Below you will find 9 films that contain oxygen, together with their ionisation energy and band gap. These numbers were calculated using VASP 6.6.1 and revTPSS. Before these calculations, the crystal structures were relaxed with a different method, PBE.

```
crystal	crystal structure	film	ionisation energy (eV)	band gap (eV)
TiGe2O6(001)	C2	11.7 Å	8.28	4.3
YAlO3(11-20)	–	11 Å, O at the surface	6.46	4.2
YTaO4(010)	C2/c	16.6 Å	7.10	3.7
ZrO2(100)	P4_2/nmc	9.1 Å	5.03	3.0
Ga2O3(0001)	R-3c	9.1 Å	6.88	2.7
CdMoSnO6(11-20)	P312	10.7 Å	7.43	2.0
Ta2O5(010)	Pmmn	6.6 Å	5.62	2.0
YIn3O6(0001)	–	10 Å, Y at the surface	3.63	1.9
Rh2O3(0001)	R-3c	7.0 Å	4.84	0.4
```

There is a tendency here: the higher the ionisation energy, the larger the band gap. It does not hold for every pair. Compared with YAlO3(11-20), CdMoSnO6(11-20) has the higher ionisation energy (7.43 eV against 6.46 eV), yet its band gap of 2.0 eV is smaller than the 4.2 eV of YAlO3(11-20). The band gap ranges from 0.4 eV for Rh2O3(0001) up to 4.3 eV for TiGe2O6(001).